Results of a calculation of mean nearest-neighbour distance and density of states near the Fermi level for crystals that contain tin

We calculated the mean nearest-neighbour distance and density of states near the Fermi level of 15 crystals that contain tin with r2SCAN as implemented in VASP, and the table that follows reports the values obtained. Unlike the other columns, the mean atomic mass was not calculated but derived from the formula of each crystal.

| crystal | mean nearest-neighbour distance (Å) | DOS within 0.2 eV of the Fermi level (states/eV per atom) | mean atomic mass (u) |
|---|---|---|---|
| Si4SnC (P3m1) | 2.189 | 0.2 | 41 |
| Si2GeSnC2 (Imm2) | 2.047 | 0.2 | 45 |
| Si2GeSnC2 (P3m1) | 2.059 | 0.1 | 45 |
| NiSnN2 (P3m1) | 2.006 | 0.6 | 51 |
| Ti3Sn (Cmcm) | 2.820 | 0.9 | 66 |
| SiSn2C (P-4m2) | 2.348 | 0.1 | 69 |
| NiCu5Sn2 (Pmm2) | 2.600 | 0.3 | 77 |
| Pd2SiSn (Pmn2_1) | 2.540 | 0.2 | 90 |
| SiGe3Sn4 (Cm) | 2.566 | 0.1 | 90 |
| NiCu2Ag3Sn2 (R3m) | 2.655 | 0.3 | 93 |
| NiPdSn8 (C222) | 2.718 | 0.3 | 111 |
| InAgSn (R3m) | 2.952 | 0.4 | 114 |
| MgSnPb (Fmmm) | 3.092 | 0.5 | 117 |
| AuPdSnBi (P3m1) | 2.784 | 0.4 | 158 |
| SnBi (R-3m) | 3.446 | 0.6 | 164 |

On the whole, the mean nearest-neighbour distance is larger where the mean atomic mass is higher, even if not every pair of crystals follows this pattern. One pair that departs from this trend is Pd2SiSn and Ti3Sn. Although the mean atomic mass of Pd2SiSn is higher (90 u compared with 66 u), its mean nearest-neighbour distance of 2.540 Å is smaller than the 2.820 Å found for Ti3Sn.